# Point defects in crystals that contain indium compared by maximum shift of a host atom, defect formation energy, outward shift of the neighbours and maximum gap near the Fermi level

Calculations with PBEsol in the unnamed plane-wave code provided the maximum shift of a host atom, defect formation energy, outward shift of the neighbours and maximum gap near the Fermi level of 8 point defects in crystals that contain indium, which are summarized in the table below.

```
crystal,crystal structure,defect,max. shift of a host atom (Å),defect formation energy (eV),mean outward shift of neighbours (Å),max. gap near the Fermi level (eV)
GaInS2,–,"S vacancy (next to 3 In), sheet, cell of 35 atoms",0.3,1.8,-0.249,1.3
Al2InP3,P3m1,"P-on-In antisite, −2.4% biaxial strain in the (0001) plane, cell of 24 atoms",0.1,1.4,-0.067,0.5
Ga2InP3,P6_3mc,"In-on-Ga antisite (site 2 of 2), cell of 36 atoms",0.1,0.4,0.139,0.9
Sc2InN3,P-3m1,"In-on-Sc antisite (site 3 of 3), cell of 48 atoms",0.1,4.5,0.049,0.7
Na3InP2O8,C2/m,"Na vacancy (6-fold site), cell of 41 atoms",0.2,4.7,0.090,3.6
ScInN2,R-3m,"Sc vacancy, cell of 27 atoms",0.2,9.0,0.172,2.3
AlIn2Cu3O6,C2/m,"O vacancy (next to 1 Al and 1 Cu), cell of 35 atoms",0.3,4.0,-0.030,1.3
AlIn3P4,P-43m,"Al-on-In antisite, cell of 32 atoms",0.1,-0.7,-0.140,1.2
```

Of all entries, the P-on-In antisite in Al2InP3 shows the smallest maximum gap near the Fermi level, 0.5 eV, and the Na vacancy in Na3InP2O8 the largest, 3.6 eV. When the crystals are compared pairwise, the one with the larger maximum shift of a host atom mostly has the larger maximum gap near the Fermi level too. An exception is found in the S vacancy in GaInS2 and the Na vacancy in Na3InP2O8. The maximum shift of a host atom is 0.3 Å for the S vacancy in GaInS2 and 0.2 Å for the Na vacancy in Na3InP2O8, so the S vacancy in GaInS2 has the larger maximum shift of a host atom, while its maximum gap near the Fermi level, 1.3 eV, is smaller than that of the Na vacancy in Na3InP2O8, 3.6 eV.

The defects are treated as neutral. Atoms added or removed are exchanged with the pure elements, and the energies are given on that basis.